Below you'll find the maximum atomic spin moment and formation energy of 13 crystals of space group Pm that contain phosphorus. Everything was calculated in VASP at the PBEsol level. The mean atomic mass follows directly from the chemical formula, so no calculation was needed for it.

```
crystal         max. spin moment of an atom (μB)  mean atomic mass (u)  formation energy (eV/atom)
MnCoB2P2                                   0.629                 32.91                       -0.16
Fe2Sb2PS                                   0.650                 69.71                       -0.35
FeCoSb2PS                                  0.794                 70.22                       -0.37
MnRhB2P2                                   1.633                 40.24                       -0.17
VMnP2Br2                                   1.643                 54.61                       -0.36
Fe6Ni2AsP3                                 1.645                 51.69                       -0.49
MnNiB2P2                                   1.646                 32.87                       -0.10
FeCo4W3P4                                  1.904                 80.58                       -0.56
Mn3WAs2P2                                  2.023                 70.06                       -0.41
MnFe3Co4P4                                 2.515                 48.51                       -0.67
Mn3FeCo4P4                                 2.558                 48.36                       -0.71
MnCo4W3P4                                  2.569                 80.51                       -0.57
Na6Mn2AsPC2O14                             4.464                 23.14                       -1.83
```

- Crystals with a higher formation energy mostly have a smaller maximum atomic spin moment.
- MnNiB2P2 and FeCoSb2PS don't follow the trend. The formation energy of MnNiB2P2 is -0.10 eV/atom, that of FeCoSb2PS -0.37 eV/atom, yet MnNiB2P2 has the larger maximum atomic spin moment: 1.646 μB against 0.794 μB.
- Of all the crystals listed, Na6Mn2AsPC2O14 comes out with the largest maximum atomic spin moment, 4.464 μB, while MnCoB2P2 has the smallest, 0.629 μB.